**Band gaps in crystals that contain sulfur**

The table lists the calculated band gaps of 9 crystals that contain sulfur, obtained with PBEsol+D3(BJ) in PySCF 2.15.1. Structural relaxation preceded the calculations and was done with PBE+D3(BJ). Unlike the other quantities, the mean atomic mass is taken from the formula rather than calculated.

| crystal | structure | band gap (eV) | mean atomic mass (u) |
|---|---|---|---|
| Bi4Te3Se2S | Pm | 0.477 | 141 |
| In8Se5S3 | P3m1 | 0.219 | 88 |
| In2SeS | P3m1 | 0.357 | 85 |
| In4SeS3 | P3m1 | 0.500 | 79 |
| SnSeS | P3m1 | 0.629 | 77 |
| Sn2SeS3 | P3m1 | 0.512 | 69 |
| Ga8Se5S3 | P3m1 | 0.674 | 66 |
| SnS2 | CdI2 type | 1.031 | 61 |
| Al8Se5S3 | P3m1 | 1.029 | 44 |

In most cases the mean atomic mass is lower where the band gap is larger. Although the band gap of Bi4Te3Se2S is larger than that of In8Se5S3 (0.477 eV against 0.219 eV), its mean atomic mass is higher (141 u against 88 u). The band gap ranges from 0.219 eV for In8Se5S3 to 1.031 eV for SnS2. The band gap decreases steadily down the group: Al8Se5S3 1.029 eV, Ga8Se5S3 0.674 eV, In8Se5S3 0.219 eV.